Using PBEsol in VASP 6.6.1, we calculated the elastic constant C13, elastic constant C33 and lattice parameter a of 12 crystals of the NiAs type, and the results are listed below. Unlike the other columns, the mean atomic mass comes straight from the formula rather than from the calculations.

```
crystal  mean atomic mass (u)  C13 (GPa)  C33 (GPa)  a (Å)
RhTe                      115      106.5        240   4.01
HfN                        96      142.1        584   3.12
WN                         99      312.4        528   2.83
BaO                        77       38.2        172   3.75
PtBi                      202       89.0        229   4.37
PdBi                      158       90.5        138   4.26
LaP                        85       39.1        157   4.16
RhSn                      111      117.7        256   3.91
AlI                        77       16.7         52   4.14
CoAs                       67      123.0        329   3.51
ZrN                        53      134.3        543   3.17
CoAg                       83       86.7        237   2.67
```

There is a general tendency for the lattice parameter a to be smaller in crystals whose elastic constant C33 is higher. Exceptions exist. For PtBi, the elastic constant C33 is 229 GPa and the lattice parameter a 4.37 Å, for AlI they are 52 GPa and 4.14 Å, so the elastic constant C33 of PtBi is higher while its lattice parameter a is larger.

CoAs and CoAg are another exception: CoAs has the higher elastic constant C33 (329 GPa against 237 GPa), yet its lattice parameter a is larger (3.51 Å against 2.67 Å). RhTe and CoAg have nearly the same elastic constant C33 (240 GPa and 237 GPa), but their lattice parameter a differs clearly: 4.01 Å against 2.67 Å.